Calculated formation energy, maximum zone-centre phonon frequency without LO shift and band gap of crystals that contain phosphorus

Set: 16 crystals that contain phosphorus. Quantities: formation energy, maximum zone-centre phonon frequency without LO shift and band gap. Source: PBEsol calculations in VASP 6.6.1. Mean atomic mass is a property of the formula, not an output of the calculations.

\begin{tabular}{lrrrrr}
\hline
crystal & structure & mean atomic mass (u) & formation energy (eV/atom) & max. phonon at Γ, no LO shift (cm⁻¹) & band gap (eV) \\
\hline
BaPI & Cc & 98.4 & -0.8134 & 202.46 & 0.183 \\
In4GeP2Te & I-42m & 90.2 & -0.1232 & 295.09 & 0.000 \\
In4As3P & Cm & 89.4 & -0.1858 & 297.80 & 0.000 \\
PtP2 & C2/c & 85.7 & -0.6301 & 482.51 & 0.000 \\
In5SbP4 & I-4m2 & 82.0 & -0.1472 & 313.42 & 0.000 \\
GaIn4As2P3 & R3m & 77.2 & -0.1987 & 326.48 & 0.000 \\
SrRu2P2 & I4/mmm & 70.3 & -0.9553 & 384.48 & 0.000 \\
CaIn2P2 & P6\_3/mmc & 66.3 & -0.6080 & 294.34 & 0.456 \\
Y3GaP4 & Pm-3m & 57.5 & -1.1280 & 304.42 & 0.000 \\
AlB2Sb2P & I-4m2 & 53.8 & 0.3003 & 596.86 & 0.000 \\
Al5BiP4 & I-4 & 46.8 & -0.3990 & 422.99 & 1.146 \\
Al2Ga3AsP4 & Cm & 46.2 & -0.4492 & 435.44 & 1.345 \\
K5PS4Cl2 & Amm2 & 35.5 & -1.2940 & 530.45 & 2.786 \\
Zn2AlPN4 & I-4 & 30.6 & -0.8098 & 880.47 & 2.970 \\
Mg2ScPO2 & I4/mmm & 26.1 & -2.2224 & 568.43 & 0.000 \\
NaPCO & R3m & 20.5 & -0.4644 & 1798.31 & 2.509 \\
\hline
\end{tabular}

A higher mean atomic mass usually goes with a lower maximum zone-centre phonon frequency without LO shift in this table. Compare PtP2 and Y3GaP4. PtP2 has the higher mean atomic mass, 85.7 u against 57.5 u. Its maximum zone-centre phonon frequency without LO shift, 482.51 cm⁻¹, is still higher than the 304.42 cm⁻¹ of Y3GaP4. One more exception concerns In5SbP4 and CaIn2P2. The mean atomic mass is 82.0 u for In5SbP4 and 66.3 u for CaIn2P2, so it is higher for In5SbP4. The maximum zone-centre phonon frequency without LO shift is 313.42 cm⁻¹ for In5SbP4 and 294.34 cm⁻¹ for CaIn2P2. So In5SbP4 has the higher maximum zone-centre phonon frequency without LO shift here as well.